### Calculated defect formation energy and maximum shift of a host atom of hydrogen interstitials

Here are 14 hydrogen interstitials with their defect formation energy and maximum shift of a host atom, all calculated with MACE-MPA-0 in MACE 0.3.16.

| crystal | crystal structure | defect | defect formation energy (eV) | max. shift of a host atom (Å) |
|---|---|---|---|---|
| Ge3SnO8 | Cmmm | H interstitial, cell of 25 atoms | 0.326 | 0.3 |
| SnO2 | P4_2/mnm | H interstitial, +3% biaxial strain in the (001) plane, cell of 25 atoms | 0.013 | 0.3 |
| BaCuN | C2/c | H interstitial, cell of 37 atoms | −0.260 | 0.2 |
| LiIO3 | P6_3 | H interstitial, cell of 31 atoms | −0.800 | 0.3 |
| Mg4Si3SnN8 | P-4 | H interstitial, cell of 33 atoms | 0.657 | 0.2 |
| Al | hcp | H interstitial, cell of 49 atoms | 0.594 | 0.1 |
| Ti2SeS | Imm2 | H interstitial, cell of 33 atoms | −0.320 | 0.0 |
| MgNbPt2 | P4/mmm | H interstitial, cell of 33 atoms | 0.139 | 0.1 |
| GaIn5N6 | P3m1 | H interstitial, cell of 37 atoms | 0.187 | 0.6 |
| SnSe | rock salt | H interstitial, cell of 33 atoms | 1.045 | 0.3 |
| MgZn3Te4 | P-43m | H interstitial, cell of 33 atoms | 1.246 | 0.8 |
| Si2N2O | Cmc2_1 | H interstitial, cell of 41 atoms | 2.463 | 0.2 |
| ZrTaNb2N4 | P-6m2 | H interstitial, cell of 33 atoms | 1.028 | 0.1 |
| B3SbAsP | P3m1 | H interstitial, cell of 25 atoms | 0.728 | 0.2 |

Sorting by maximum shift of a host atom does not bring the defect formation energy into any clear order in this set. Of all the crystals here, the H interstitial in Si2N2O comes out with the highest defect formation energy (2.463 eV), while the H interstitial in LiIO3 has the lowest (−0.800 eV).